The table lists the maximum instantaneous d-shell moment, quasiparticle mass enhancement and Sommerfeld coefficient of 8 crystals of space group I4/mmm, calculated at the PBEsol+DMFT level with w2dynamics. Structural relaxation preceded the present calculations and was carried out with r2SCAN. The calculations assume a paramagnet at 600 K.

```json
[
  {"crystal": "VNi3", "max. instantaneous moment of a d shell (μB)": 1.91, "mass enhancement": 1.4, "Sommerfeld coefficient γ (mJ/(K²·mol of atoms))": 1.9},
  {"crystal": "NbNi3", "max. instantaneous moment of a d shell (μB)": 1.74, "mass enhancement": 1.3, "Sommerfeld coefficient γ (mJ/(K²·mol of atoms))": 1.1},
  {"crystal": "V2W", "max. instantaneous moment of a d shell (μB)": 1.85, "mass enhancement": 1.2, "Sommerfeld coefficient γ (mJ/(K²·mol of atoms))": 3.6},
  {"crystal": "Ti4CN2", "max. instantaneous moment of a d shell (μB)": 1.55, "mass enhancement": 1.2, "Sommerfeld coefficient γ (mJ/(K²·mol of atoms))": 1.9},
  {"crystal": "TaNi3", "max. instantaneous moment of a d shell (μB)": 1.03, "mass enhancement": 1.2, "Sommerfeld coefficient γ (mJ/(K²·mol of atoms))": 1.0},
  {"crystal": "Nb3Cu4", "max. instantaneous moment of a d shell (μB)": 1.80, "mass enhancement": 1.2, "Sommerfeld coefficient γ (mJ/(K²·mol of atoms))": 1.5},
  {"crystal": "ZrTiGe", "max. instantaneous moment of a d shell (μB)": 1.63, "mass enhancement": 1.1, "Sommerfeld coefficient γ (mJ/(K²·mol of atoms))": 1.6},
  {"crystal": "Hf2TiC3", "max. instantaneous moment of a d shell (μB)": 1.47, "mass enhancement": 1.0, "Sommerfeld coefficient γ (mJ/(K²·mol of atoms))": 0.3}
]
```

The largest Sommerfeld coefficient in the table, 3.6 mJ/(K²·mol of atoms), belongs to V2W, and the smallest, 0.3 mJ/(K²·mol of atoms), to Hf2TiC3. A larger maximum instantaneous d-shell moment is, for the most part, accompanied by a larger Sommerfeld coefficient. A counterexample is given by Nb3Cu4 and Ti4CN2. With a maximum instantaneous d-shell moment of 1.80 μB, Nb3Cu4 exceeds Ti4CN2 (1.55 μB) in this respect, but its Sommerfeld coefficient, 1.5 mJ/(K²·mol of atoms), is smaller than the 1.9 mJ/(K²·mol of atoms) found for Ti4CN2. Descending one group of the periodic table, as in VNi3 1.9 mJ/(K²·mol of atoms), NbNi3 1.1 mJ/(K²·mol of atoms), TaNi3 1.0 mJ/(K²·mol of atoms), the Sommerfeld coefficient falls monotonically.